Crystals of space group I-42m: maximum zone-centre phonon frequency without LO shift, minimum optical phonon frequency and band gap

Calculated with r2SCAN in GPAW, the maximum zone-centre phonon frequency without LO shift, minimum optical phonon frequency and band gap of 6 crystals of space group I-42m are collected in the table below. Mean atomic masses in the table follow directly from the formulas and are not results of the calculations.

| crystal | mean atomic mass (u) | max. phonon at Γ, no LO shift (cm⁻¹) | min. optical phonon at Γ (cm⁻¹) | band gap (eV) |
|---|---|---|---|---|
| Cu2ZnSnSe4 | 78.4 | 227 | 59 | 0.000 |
| CdAu2SiTe4 | 130.6 | 330 | 13 | 0.000 |
| Ga3AlAs4 | 67.0 | 361 | 86 | 1.339 |
| Li2CdSiTe4 | 83.1 | 378 | 43 | 1.639 |
| CdAu2SiS4 | 82.8 | 480 | −48 | 0.512 |
| KAg2PS4 | 51.8 | 523 | 35 | 1.538 |

In general, a higher maximum zone-centre phonon frequency without LO shift goes with a larger band gap in this table. An exception is CdAu2SiS4 against Ga3AlAs4: CdAu2SiS4 has the higher maximum zone-centre phonon frequency without LO shift of the two (480 cm⁻¹ against 361 cm⁻¹), yet its band gap of 0.512 eV is smaller than that of Ga3AlAs4 (1.339 eV). As is customary, imaginary phonon frequencies are listed in this table as negative numbers. Any such value indicates that the structure is unstable in this form.